This section reports calculated bulk modulus, volume per atom and density for 16 crystals that contain cobalt. All values come from MEAM calculations carried out in LAMMPS 22 Jul 2025.

```
crystal,structure,bulk modulus (GPa),volume per atom (Å³),density (g/cm³)
Co5Pd3,C2/m,270,12.739,10.003
Co3Pd,C2/m,268,12.223,9.619
Co3Pd2,I4/mmm,258,12.546,10.314
CoPt,Pmma,225,13.516,15.604
Fe4Co3,R3,207,11.532,8.232
Fe2Co3Ni3,Pmmm,206,11.270,8.556
FeCo3,P-3m1,201,11.235,8.597
Co2Ni,I4/mmm,200,11.013,8.874
FeCoNi,P3m1,200,11.298,8.499
CoNi3,I4/mmm,195,10.991,8.877
Fe2Co2Ni,R3m,192,11.339,8.443
Fe4CoNi,Pm,187,11.553,8.169
MnFeCoNi5,P4/mmm,180,11.287,8.518
TiCo,CsCl type,176,12.466,7.113
MnFe4Co3,Pm,173,11.593,8.149
Al5CoNi4,P4/mmm,158,11.900,5.981
```

On balance, a higher bulk modulus goes with a higher density in this set. An exception is Fe4Co3 compared with CoNi3: although the bulk modulus of Fe4Co3 is higher (207 GPa against 195 GPa), its density is lower (8.232 g/cm³ against 8.877 g/cm³). Of the crystals listed, Co5Pd3 has the highest bulk modulus, at 270 GPa, and Al5CoNi4 the lowest bulk modulus, at 158 GPa. If the table is divided according to whether the crystals contain palladium, the 3 that do have a mean bulk modulus of 265 GPa and the rest 192 GPa.